### Table of density of states near the Fermi level and mean nearest-neighbour distance for crystals that contain aluminium

For 6 crystals that contain aluminium, the density of states near the Fermi level and mean nearest-neighbour distance were calculated with r2SCAN-L, using VASP, and are given below.

```
crystal	DOS within 0.2 eV of the Fermi level (states/eV per atom)	mean nearest-neighbour distance (Å)
AlHg2 (I4/mmm)	0.383	3.0827
TaAl5 (R32)	0.211	2.7292
Al3NiPtRu (P4mm)	0.295	2.5516
Al4Ni3Ag (Cmmm)	0.325	2.5362
AlNi2 (I4/mmm)	0.649	2.4386
Sc3AlO (Pm-3m)	0.685	2.3635
```

In most cases, a larger mean nearest-neighbour distance went with a lower density of states near the Fermi level. AlHg2 and Al3NiPtRu went against this. With a mean nearest-neighbour distance of 3.0827 Å, AlHg2 exceeded Al3NiPtRu, at 2.5516 Å, yet the density of states near the Fermi level of AlHg2 was 0.383 states/eV per atom and thus higher than the 0.295 states/eV per atom of Al3NiPtRu. Of the crystals in the table, Sc3AlO had the highest density of states near the Fermi level, at 0.685 states/eV per atom, and TaAl5 the lowest, at 0.211 states/eV per atom.